We report the density, elastic constant C11 and bulk modulus of 13 crystals of space group I4/mmm that contain platinum. All values were obtained from MACE-MPA-0 calculations performed with MACE.

```
crystal	density (g/cm³)	C11 (GPa)	bulk modulus (GPa)
YAgPt2O4	10.00	190.49	170.8
Na2PtH4	4.32	61.88	31.4
NbPt2	15.99	269.59	244.4
HfCo2Pt2	14.46	228.23	198.9
Fe2Ni3Pt2	12.54	347.84	195.0
NiCu2Pt	12.42	208.80	167.5
Rb2PtH4	4.17	27.72	19.9
Co8Pt	10.65	378.56	209.1
TaPt2	19.18	317.54	260.7
Fe12PdPt3	10.82	254.68	160.1
Pt3Re	21.11	461.28	324.2
Fe2Co3Pt2	12.55	369.92	195.3
ZrPt8	18.91	350.16	240.1
```

The elastic constant C11 ranges from 27.72 GPa for Rb2PtH4 to 461.28 GPa for Pt3Re. The elastic constant C11 generally follows the bulk modulus, being higher in crystals whose bulk modulus is higher. This tendency is not without exceptions. Although NbPt2 has the higher bulk modulus (244.4 GPa against 195.3 GPa for Fe2Co3Pt2), its elastic constant C11 of 269.59 GPa is lower than that of Fe2Co3Pt2, 369.92 GPa.